### Summary of band gaps for crystals that contain gallium

For 10 crystals that contain gallium, the band gaps were calculated with HSEsol, using the unnamed code. The results are given in the table below. Before these calculations, the structures were relaxed with PBE. Unlike the other columns, the mean atomic mass comes from the formula alone, not from the calculations.

```
crystal     structure  band gap (eV)  mean atomic mass (u)
AlGaO3             Cm           4.73                 28.94
Al3Ga2CuO8         P1           1.68                 29.42
Sc3Zn2GaO8       R-3m           4.47                 33.10
YSc3GaN5          R3m           1.27                 36.35
ScGaCu2O4       P-3m1           2.24                 38.22
YScGaN3          C2/c           1.96                 40.93
GaCuO2           P3m1           0.00                 41.32
Ga2AsP            R3m           1.51                 61.34
Ga2AsP          P-4m2           1.59                 61.34
Ga3SbAs2         P3m1           0.00                 80.13
```

The mean atomic mass of AlGaO3 (28.94 u) is close to that of Al3Ga2CuO8 (29.42 u), but the band gap is clearly different, at 4.73 eV against 1.68 eV. The mean atomic mass and the band gap mostly move in opposite directions. A crystal with a higher mean atomic mass usually has a smaller band gap. One exception: ScGaCu2O4 has a higher mean atomic mass than Al3Ga2CuO8 (38.22 u against 29.42 u), while the band gap of ScGaCu2O4 is larger (2.24 eV against 1.68 eV).

Not all of these crystals are known to be makeable. Some exist only on paper, and calculations of this kind do not settle the question.